### Calculated minimum direct gap, ionisation energy and electron affinity for films that contain gallium

The data cover 6 films that contain gallium. For each one the table gives the minimum direct gap, ionisation energy and electron affinity. We calculated them with vdW-DF2, using SIESTA 5.4.2. The crystal structures were relaxed with r2SCAN before these calculations.

| crystal | crystal structure | film | minimum direct gap (eV) | ionisation energy (eV) | electron affinity (eV) |
|---|---|---|---|---|---|
| GaCuSe2(110) | I-42d | 3.9 Å | 2.1 | 5.73 | 3.65 |
| AlGa2As2P(010) | Imm2 | 5.9 Å | 0.8 | 5.31 | 4.84 |
| ScAl2GaO6(10-10) | P-3m1 | 10.9 Å | 2.4 | 6.30 | 3.91 |
| LiGaSe2(110) | I-42d | 10.4 Å | 2.3 | 6.08 | 3.75 |
| GaIn2SbAs2(100) | Imm2 | 6.5 Å | 0.8 | 4.98 | 4.48 |
| Al4GaSb5(100) | Imm2 | 6.5 Å | 0.5 | 4.88 | 4.57 |

Sorting by minimum direct gap roughly sorts by ionisation energy too. Crystals with a larger minimum direct gap mostly have a higher ionisation energy. ScAl2GaO6(10-10) has the largest minimum direct gap in the table, 2.4 eV. Al4GaSb5(100) has the smallest minimum direct gap, 0.5 eV.